The table below lists the distance to the site's neighbours and change in volume per atom of 9 point defects in crystals that contain mercury, calculated with PET-OMat-S+D3(BJ) in UPET 0.3.1.

```
crystal    crystal structure                                                              defect  mean distance to neighbours (Å)  change in volume (%)
ZnHgSeS                 P3m1                                          As-doped, cell of 36 atoms                           2.3975                   0.1
MgZnHgTe3               Imm2                                                            6.67% Cl                           2.9578                   0.3
Zn3HgTe4                Amm2                                                            12.5% Sb                           2.6424                  -0.6
MgHgF4                  Cmmm  O-doped, −0.8% biaxial strain in the (100) plane, cell of 24 atoms                           2.0864                   0.5
KHgAs               P6_3/mmc                                                            5.56% Sn                           2.7166                   0.7
Cd2Hg3Te5                R3m                                                            16.7% Al                           2.7282                  -0.9
HgO                     Pnma                                                              25% Bi                           2.2418                  -4.8
Be3HgS4                   Cm                                                            16.7% Ga                           2.3678                   4.2
CdHgS2                  P3m1                                                              25% Br                           2.9263                  11.4
```

Sorting the crystals by change in volume per atom did not bring the distance to the site's neighbours into any clear order. CdHgS2 with 25% Br came out with the largest change in volume per atom, 11.4 %, while HgO with 25% Bi had the smallest change in volume per atom, -4.8 %.